**Table of elastic constant C44, mean nearest-neighbour distance, elastic constant C13 and formation energy for crystals that contain copper**

Using UPET, the elastic constant C44, mean nearest-neighbour distance, elastic constant C13 and formation energy of 15 crystals that contain copper were calculated with PET-OMat-S. The results are tabulated below.

| crystal | structure | C44 (GPa) | mean nearest-neighbour distance (Å) | C13 (GPa) | formation energy (eV/atom) |
|---|---|---|---|---|---|
| CoCu3N | R3m | 7.87 | 1.798 | 121.51 | 0.4116 |
| CuAgN | P6_3/mmc | 7.10 | 2.206 | 69.32 | 0.7447 |
| CoCuSe2 | P3m1 | 7.92 | 2.327 | 42.03 | -0.0991 |
| TiCoCu2Se4 | I-42m | 15.37 | 2.416 | 62.19 | -0.4094 |
| Co2NiCu3 | P-3m1 | 39.15 | 2.429 | 77.25 | 0.2076 |
| ZnCu2GeSe4 | I-4 | 38.02 | 2.432 | 48.94 | -0.3634 |
| CoNi2Cu4Pt | P4mm | 119.29 | 2.471 | 170.49 | 0.0747 |
| Ni2Cu2Ru | I4/mmm | 99.39 | 2.496 | 156.98 | 0.1804 |
| Al2CuAg | R3m | 49.11 | 2.656 | 65.35 | -0.0421 |
| TiAlCu | P3m1 | 34.17 | 2.684 | 65.39 | -0.0859 |
| NaCuSe | P4/nmm | 20.30 | 2.703 | 27.48 | -0.5981 |
| CuAuSb2 | P-3m1 | 18.85 | 2.739 | 56.73 | -0.0267 |
| CuAgSb2 | P-3m1 | 19.81 | 2.748 | 45.35 | 0.0564 |
| InCuSn2 | P-6m2 | 15.04 | 2.769 | 47.25 | 0.0402 |
| InCuAg2 | I4/mmm | 30.24 | 2.857 | 73.50 | 0.0187 |

In general, the formation energy is higher where the elastic constant C13 is higher. One exception is given by TiAlCu and CuAgSb2, with values of elastic constant C13 of 65.39 GPa and 45.35 GPa and values of formation energy of -0.0859 eV/atom and 0.0564 eV/atom. Here the crystal with the higher elastic constant C13, TiAlCu, has the lower formation energy. Against the tendency as well, a formation energy of 0.0747 eV/atom is computed for CoNi2Cu4Pt, which is lower than the 0.7447 eV/atom of CuAgN, although the elastic constant C13 of CoNi2Cu4Pt (170.49 GPa) is higher than that of CuAgN (69.32 GPa).